## Density of states near the Fermi level and maximum atomic spin moment of crystals of three elements

This table covers 15 crystals of three elements. It gives their density of states near the Fermi level and maximum atomic spin moment, calculated with LDA. The program was SIESTA. Structures: relaxed first with PBE, a separate method. Mean atomic mass comes from the chemical formula alone, not from the calculations.

| crystal | DOS within 0.2 eV of the Fermi level (states/eV per atom) | mean atomic mass (u) | max. spin moment of an atom (μB) |
|---|---|---|---|
| NbVO4 (Cmmm) | 0.6 | 34.6 | 1.5 |
| Fe2MoB4 (Immm) | 0.6 | 35.8 | 0.7 |
| Li3Zn3Cr2 (P4mm) | 0.5 | 40.1 | 3.8 |
| FeCoB (Fmmm) | 0.9 | 41.9 | 1.8 |
| SrRuO3 (cubic perovskite) | 0.8 | 47.3 | 0.7 |
| Fe2Co3Cu3 (P4mm) | 0.8 | 59.9 | 2.7 |
| Co3IrSi4 (Pm) | 0.5 | 60.2 | 0.2 |
| CoNiCu (Fmm2) | 1.3 | 60.4 | 1.6 |
| HfAl3Co4 (Im-3m) | 0.7 | 61.9 | 0.0 |
| CoNi2Ru (Cmmm) | 1.5 | 69.3 | 1.7 |
| TiNb3Co4 (P4/mmm) | 1.7 | 70.3 | 0.2 |
| Fe3Ni3Pt (R3m) | 1.0 | 77.0 | 2.7 |
| Fe2NiPt (Cmmm) | 0.7 | 91.4 | 2.7 |
| Fe2CoPt (Immm) | 1.1 | 91.4 | 2.8 |
| Co2AgIr (P3m1) | 0.9 | 104.5 | 1.7 |

Li3Zn3Cr2 has the largest maximum atomic spin moment in the table, 3.8 μB. HfAl3Co4 has the smallest maximum atomic spin moment, 0.0 μB. There is no clear link between the mean atomic mass and the maximum atomic spin moment in these data. Crystals that contain platinum: 3 entries, mean maximum atomic spin moment 2.7 μB. All others: mean maximum atomic spin moment 1.4 μB. Compare Fe2Co3Cu3 and Co3IrSi4. Mean atomic mass: 59.9 u and 60.2 u. Maximum atomic spin moment: 2.7 μB and 0.2 μB. Similar mean atomic mass, different maximum atomic spin moment.